What follows is a table of electron affinity, ionisation energy and surface energy for 8 films that contain arsenic, computed with VASP at the PBEsol level.

```
crystal	crystal structure	film	electron affinity (eV)	ionisation energy (eV)	surface energy (J/m²)
ZnSiBiAs(11-20)	R3m	4.2 Å	4.22	4.94	0.50
InAs(11-20)	wurtzite	4.3 Å	3.59	5.32	0.43
Al6Sb3As2P(010)	Cm	18.7 Å	4.43	4.83	0.61
In3As2P(010)	Imm2	19.2 Å	4.41	4.91	0.55
AlIn2SbAs2(010)	Imm2	8.7 Å	4.03	4.70	0.57
KMgAs(11-20)	P6_3mc	6.7 Å	3.05	3.79	0.46
Ga3In2As5(100)	I-4m2	6.2 Å	4.80	4.84	0.66
AlIn2As3(100)	Imm2	6.3 Å	4.71	5.08	0.66
```

The electron affinity is largest for Ga3In2As5(100), with 4.80 eV, and smallest for KMgAs(11-20), with 3.05 eV. In general, the surface energy follows the electron affinity: where the electron affinity is larger, the surface energy is usually higher too. Set against AlIn2SbAs2(010), ZnSiBiAs(11-20) breaks the pattern: with 4.22 eV its electron affinity is larger than the 4.03 eV of AlIn2SbAs2(010), but with 0.50 J/m² its surface energy is lower than the 0.57 J/m² of AlIn2SbAs2(010).